**Crystals with the Heusler structure: Fermi velocity and mean nearest-neighbour distance**

The table lists Fermi velocity and mean nearest-neighbour distance for 8 crystals with the Heusler structure, calculated with WC in Quantum ESPRESSO 7.5.

```
crystal  mean Fermi velocity (×10⁵ m/s)  mean nearest-neighbour distance (Å)
Al2CuRh                            8.54                                2.574
LiY2Pt                             3.16                                3.017
ScAlAg2                            6.12                                2.823
Sc2ZnIr                            5.24                                2.804
ScCdAg2                            5.29                                2.880
AlFe2Mo                            1.85                                2.506
Al2CoCu                            5.61                                2.500
LiSc2Pt                            2.32                                2.829
```

The largest mean nearest-neighbour distance in the table belongs to LiY2Pt (3.017 Å), the smallest to Al2CoCu (2.500 Å). No clear relation between Fermi velocity and mean nearest-neighbour distance is seen in this table.